We use SIESTA to calculate, with LDA, the formation energy and band gap of 13 crystals of space group P-3m1 that contain oxygen. The table collects the results.

```
crystal     formation energy (eV/atom)  band gap (eV)
GaAg2BiO4                      −1.1122            0.7
W2MoO9                         −2.4215            0.2
Zr2HfO6                        −4.0308            3.3
Ge2Sb2O5                       −1.0492            0.0
GaAu2BiO4                      −1.0301            0.4
Ba3CaRu2O9                     −2.5865            0.0
CaLi2ZrO4                      −2.9846            0.3
Ba3Ta2PbO9                     −3.1951            2.5
GaCu2BiO4                      −1.1678            0.8
CaLi2SiO4                      −2.5550            0.0
Ba3CaTa2O9                     −3.5949            3.2
Ag2GePbO4                      −0.8161            0.0
Ba3Ta2SnO9                     −3.2020            1.5
```

We follow one element down its group in GaCu2BiO4 0.8 eV, GaAg2BiO4 0.7 eV, GaAu2BiO4 0.4 eV. The band gap falls at every step. On the whole, the crystals with the larger band gap have the lower formation energy.

The tendency fails for GaAu2BiO4 against Ba3CaRu2O9: the band gap of GaAu2BiO4 is larger (0.4 eV versus 0.0 eV), and still its formation energy is higher (−1.0301 eV/atom versus −2.5865 eV/atom). We find a further counterexample in GaAg2BiO4 and CaLi2SiO4. The band gap of GaAg2BiO4 is larger (0.7 eV compared with 0.0 eV), but the formation energy of GaAg2BiO4 is higher than that of CaLi2SiO4, at −1.1122 eV/atom against −2.5550 eV/atom. The 3 crystals that contain tantalum have a mean band gap of 2.4 eV, while the others average 0.6 eV.